Crystals that contain silicon: calculated maximum instantaneous d-shell moment and maximum lasting d-shell moment

Below are calculated values of the maximum instantaneous d-shell moment and maximum lasting d-shell moment for 10 crystals that contain silicon, obtained with PBEsol+DMFT in w2dynamics 1.1.5 on the bands of Quantum ESPRESSO 7.5. Before the calculations, the structures were relaxed with a different method, PBEsol. DMFT describes the paramagnet at 600 K. The column of mean atomic masses is derived from the formulas, not from the calculations.

| crystal | structure | max. instantaneous moment of a d shell (μB) | max. lasting moment of a d shell (μB) | mean atomic mass (u) |
|---|---|---|---|---|
| Mn4Co2SiSn | P-4m2 | 3.331 | 3.1 | 60.55 |
| Mn3Fe6Si2Ge | Immm | 3.050 | 2.7 | 52.39 |
| ZnFe2Co4Si | P4/mmm | 2.738 | 2.5 | 55.11 |
| ZnFe2Co4Si | P4/nmm | 2.721 | 2.5 | 55.11 |
| MnNiSi | P6_3/mmc | 2.802 | 2.3 | 47.24 |
| FeCo3Si2 | Cm | 2.540 | 2.3 | 48.14 |
| Fe7RhRe4Si4 | P-43m | 2.022 | 1.4 | 84.44 |
| Mn4Si3Ge | R3 | 2.015 | 0.8 | 47.08 |
| CaCoNiSi2 | I-4m2 | 1.373 | 0.3 | 42.77 |
| Ti2SiGe | Pmc2_1 | 1.642 | 0.1 | 49.11 |

Mn4Co2SiSn stands out with the largest maximum lasting d-shell moment, 3.1 μB, whereas the smallest value, 0.1 μB, is found for Ti2SiGe. On the whole, crystals with a larger maximum instantaneous d-shell moment also tend to have a larger maximum lasting d-shell moment, although the trend is not without exceptions. MnNiSi and ZnFe2Co4Si (P4/nmm) go against this tendency: with a maximum instantaneous d-shell moment of 2.802 μB, MnNiSi exceeds ZnFe2Co4Si (P4/nmm) (2.721 μB) in this respect, yet its maximum lasting d-shell moment, 2.3 μB, is smaller than that of ZnFe2Co4Si (P4/nmm), 2.5 μB.